**Table of mean nearest-neighbour distance and bulk modulus for crystals that contain scandium**

The mean nearest-neighbour distance and bulk modulus of 13 crystals that contain scandium were calculated with PET-OMAD-S in UPET 0.3.1 and are tabulated below.

| crystal | mean nearest-neighbour distance (Å) | bulk modulus (GPa) |
|---|---|---|
| RbScS2 (R-3m) | 2.7537 | 51 |
| Sc2Al3InN6 (Cm) | 2.0928 | 196 |
| YSc3InN5 (R3m) | 2.2724 | 184 |
| YSc4Al2N7 (C2/m) | 2.1539 | 198 |
| ScZr2B6 (R-3m) | 2.0448 | 212 |
| ScRh3 (Cu3Au type) | 2.7355 | 190 |
| Sc2Al3Ga (R-3m) | 2.7942 | 83 |
| ScPd (CsCl type) | 2.8276 | 113 |
| Sc4As3P (Pm-3m) | 2.6872 | 93 |
| La2Sc2Si3 (P-6m2) | 2.6761 | 57 |
| ScAl2InN4 (I-4) | 1.9587 | 164 |
| Sc2NbVSi4 (Pm) | 2.5017 | 134 |
| Sc5PN4 (C2/m) | 2.2117 | 148 |

Crystals with a larger mean nearest-neighbour distance generally have a lower bulk modulus. The tendency does not hold for YSc4Al2N7 and ScAl2InN4: the mean nearest-neighbour distance of YSc4Al2N7 is larger (2.1539 Å against 1.9587 Å), while its bulk modulus is higher (198 GPa against 164 GPa). ScPd has the largest mean nearest-neighbour distance in the table, at 2.8276 Å, and ScAl2InN4 the smallest, at 1.9587 Å.